Crystals of three elements, with calculated elastic constant C12, shear modulus, density and elastic constant C11

This page collects calculated values of elastic constant C12, shear modulus, density and elastic constant C11 for 17 crystals of three elements. All calculations were carried out in MACE with MACE-MPA-0+D3(BJ).

| crystal | structure | C12 (GPa) | shear modulus (GPa) | density (g/cm³) | C11 (GPa) |
|---|---|---|---|---|---|
| SnPbI6 | R3 | 7.87 | 4.68 | 5.43 | 18.93 |
| Bi2Te2Se | R3m | 24.71 | 16.64 | 7.78 | 67.74 |
| ZnSnSe2 | R3m | 29.66 | 11.89 | 5.31 | 66.59 |
| AlIn3Bi4 | P3m1 | 33.88 | 9.39 | 6.91 | 49.33 |
| GaAlP2 | P-4m2 | 43.06 | 42.24 | 3.26 | 161.22 |
| MgZnSe2 | P3m1 | 46.10 | 18.45 | 4.20 | 83.38 |
| LiInS2 | R-3m | 47.12 | 42.12 | 4.26 | 143.56 |
| Zn2PI | P3m1 | 47.68 | 9.56 | 4.73 | 85.74 |
| Y4As2S3 | P-6m2 | 65.48 | 26.17 | 4.44 | 110.58 |
| HfZnO3 | R3c | 71.65 | 78.67 | 8.28 | 235.03 |
| ZrNiSn | half-Heusler | 104.36 | 70.99 | 7.91 | 243.91 |
| GaSiO3 | P-31m | 109.05 | 65.25 | 4.18 | 333.22 |
| YGaO3 | R32 | 133.91 | 62.44 | 5.60 | 270.24 |
| LaAlO3 | R-3c | 139.49 | 106.22 | 6.49 | 341.71 |
| ScGaO3 | R32 | 147.65 | 79.46 | 5.01 | 315.79 |
| Hf3SnO8 | P-43m | 149.36 | 46.06 | 9.76 | 389.74 |
| ScGaO3 | R3c | 159.96 | 78.51 | 5.03 | 319.48 |

The elastic constants C12 and elastic constants C11 broadly follow each other: where the elastic constant C12 is higher, the elastic constant C11 is mostly higher too. A case that does not fit is the comparison of Zn2PI (elastic constant C12 47.68 GPa, elastic constant C11 85.74 GPa) with GaAlP2 (elastic constant C12 43.06 GPa, elastic constant C11 161.22 GPa), where the higher elastic constant C12 is accompanied by a lower elastic constant C11. For the 7 entries that contain oxygen, the elastic constant C12 averages 130.15 GPa. The corresponding mean for the other entries is 44.99 GPa.